The table holds 15 crystals of space group I4/mmm. It lists their elastic constant C11, elastic constant C12 and Poisson's ratio. The unnamed code was used to compute these with PBEsol.

| crystal | C11 (GPa) | C12 (GPa) | Poisson's ratio |
|---|---|---|---|
| Lu3InN4 | 354.20 | 90.05 | 0.21 |
| Ba2Sb | 42.68 | 9.05 | 0.24 |
| YSc2BN4 | 253.46 | 51.06 | 0.26 |
| Sr3Al2O6 | 206.23 | 139.90 | 0.26 |
| Sr2AlO4 | 203.98 | 60.52 | 0.29 |
| Ba3Ga2O6 | 155.91 | 115.87 | 0.30 |
| Cd5Te4Se | 87.03 | 53.25 | 0.32 |
| GaNi7P2 | 311.01 | 149.76 | 0.33 |
| Ba3Y2O6 | 132.38 | 92.44 | 0.33 |
| CuPt8 | 401.93 | 192.20 | 0.36 |
| Cu2PtRh | 299.70 | 185.57 | 0.37 |
| AlNi2 | 199.23 | 186.21 | 0.37 |
| Al2NiPt | 281.61 | 94.86 | 0.38 |
| V4Pd5 | 268.09 | 180.86 | 0.39 |
| TaNb6 | 265.29 | 143.63 | 0.42 |

The elastic constant C12 mostly grows with the Poisson's ratio. A few crystals may break this pattern. Compare TaNb6 with CuPt8. The Poisson's ratio is higher for TaNb6, at 0.42 against 0.36. The elastic constant C12 of TaNb6, 143.63 GPa, is nevertheless lower than that of CuPt8, 192.20 GPa. Another exception follows from Al2NiPt and GaNi7P2. For Al2NiPt, the Poisson's ratio is 0.38. For GaNi7P2, it is 0.33. So Al2NiPt has the higher Poisson's ratio. The elastic constant C12 of Al2NiPt, however, is lower: 94.86 GPa against 149.76 GPa. TaNb6 has the highest Poisson's ratio in the table, at 0.42. Lu3InN4 has the lowest, at 0.21. Consider the 3 crystals that contain platinum. On average their Poisson's ratio is 0.37. The other crystals average 0.31.